Here we list 7 crystals of space group R-3m together with their formation energy, volume per atom and elastic constant C33. The values are results of SevenNet-l3i5 calculations that we run in SevenNet 0.13.0.

| crystal | formation energy (eV/atom) | volume per atom (Å³) | C33 (GPa) |
|---|---|---|---|
| ZnSnTe2 | -0.20 | 28.2 | 68 |
| LiDy4MnCd2 | -0.08 | 25.5 | 45 |
| InCuSe2 | -0.27 | 20.7 | 95 |
| LiAu3O2 | -0.47 | 16.3 | 73 |
| Ba2SrZr2Nb2O12 | -2.98 | 14.9 | 255 |
| Cu3Ru2 | 0.15 | 13.0 | 274 |
| Zr2Hf2C3N | -1.18 | 12.7 | 396 |

For elastic constant C33, the values run between 45 GPa for LiDy4MnCd2 and 396 GPa for Zr2Hf2C3N. Most crystals that have a larger volume per atom show a lower elastic constant C33. One departure is seen for ZnSnTe2, whose volume per atom of 28.2 Å³ is larger than the 25.5 Å³ of LiDy4MnCd2, while its elastic constant C33 of 68 GPa is higher than the 45 GPa of LiDy4MnCd2.

These results say nothing about whether every crystal here can actually be made. Some exist only on paper.